What follows is a table of 11 crystals of space group P6_3/m together with their density and volume per atom. The values are not measured but calculated, using LDA as implemented in VASP. The mean atomic mass in the table is not a result of the calculations but follows directly from the chemical formula.

| crystal | density (g/cm³) | mean atomic mass (u) | volume per atom (Å³) |
|---|---|---|---|
| YH3O3 | 4.13 | 20 | 8.0 |
| Si3N4 | 3.22 | 20 | 10.3 |
| La2Si3O9 | 4.36 | 36 | 13.8 |
| Sn3N4 | 6.03 | 59 | 16.2 |
| KMo3S3 | 5.09 | 60 | 19.7 |
| AgMo3S3 | 7.03 | 70 | 16.6 |
| AgRu3S3 | 7.88 | 72 | 15.3 |
| KMo3Se3 | 6.22 | 81 | 21.5 |
| Si3Sb4 | 4.37 | 82 | 31.0 |
| KMo3Te3 | 6.74 | 101 | 25.0 |
| AgW3S3 | 10.68 | 108 | 16.8 |

The volume per atom broadly follows the mean atomic mass, so that crystals whose mean atomic mass is higher tend to have a volume per atom that is larger too. Compare AgRu3S3 and KMo3S3. Although the mean atomic mass of AgRu3S3 is higher (72 u against 60 u), its volume per atom (15.3 Å³) is smaller than the 19.7 Å³ of KMo3S3. KMo3Se3, with a mean atomic mass of 81 u, and Si3Sb4, with 82 u, are hardly to be told apart by this measure, but their volumes per atom, 21.5 Å³ and 31.0 Å³, are clearly different.